For 7 crystals that contain ruthenium, the density of states near the Fermi level and net spin moment per atom given here were computed with r2SCAN, using VASP. Before these calculations, each structure was relaxed with PBEsol.

| crystal | DOS within 0.2 eV of the Fermi level (states/eV per atom) | net moment per atom (μB) |
|---|---|---|
| Co3Ni2Ru (Pmmm) | 1.1 | 1.265 |
| AlCoPtRu2 (I4mm) | 1.0 | 0.714 |
| TaCo2Ru2Mo (Imm2) | 1.0 | 0.628 |
| Mn3Ru3Sn2 (P4mm) | 0.8 | 1.448 |
| Ba2RuSnO6 (Fm-3m) | 0.5 | 0.209 |
| HfRuPb2O6 (I4mm) | 0.3 | 0.200 |
| HfRuSn2O6 (Fm-3m) | 0.3 | 0.200 |

Separating out the 3 crystals that contain oxygen gives a mean net spin moment per atom of 0.203 μB for that group and 1.014 μB for the remainder. There is a broad tendency for the net spin moment per atom to follow the density of states near the Fermi level, so that a higher density of states near the Fermi level mostly comes with a larger net spin moment per atom. Compare AlCoPtRu2 with Mn3Ru3Sn2. The former has the higher density of states near the Fermi level, 1.0 states/eV per atom against 0.8 states/eV per atom, but its net spin moment per atom is smaller, 0.714 μB against 1.448 μB.